Minimum direct gaps across crystals that contain oxygen

This brief covers 11 crystals that contain oxygen. The minimum direct gaps in the table come from my PBE+D3 calculations in Quantum ESPRESSO. All calculations start from structures relaxed with PBEsol. The column for mean atomic mass is derived from each formula, not computed.

| crystal | structure | minimum direct gap (eV) | mean atomic mass (u) |
|---|---|---|---|
| CO2 | C2 | 7.62 | 15 |
| Mg2SiO4 | Pbam | 4.71 | 20 |
| MgAl2O4 | spinel | 5.37 | 20 |
| Si3GeO8 | Cmmm | 3.94 | 24 |
| Ga2O3 | R-3c | 3.03 | 37 |
| BaCO3 | P6_3/mmc | 4.33 | 39 |
| Ge2SnO6 | C222 | 2.63 | 40 |
| In2O3 | C2/m | 1.03 | 56 |
| In2O3 | R-3c | 1.25 | 56 |
| Sr6SiGeO2 | Imm2 | 0.15 | 66 |
| MgPbO2 | P4/nmm | 1.82 | 66 |

As a rule, the mean atomic mass is lower where the minimum direct gap is larger, with some exceptions. I note an exception in MgPbO2 and In2O3 (C2/m). The minimum direct gap is 1.82 eV for MgPbO2 and 1.03 eV for In2O3 (C2/m), and the mean atomic mass is 66 u and 56 u, so the mean atomic mass of MgPbO2 is higher. Of all entries, CO2 shows the largest minimum direct gap, 7.62 eV. At the other end is Sr6SiGeO2, with 0.15 eV.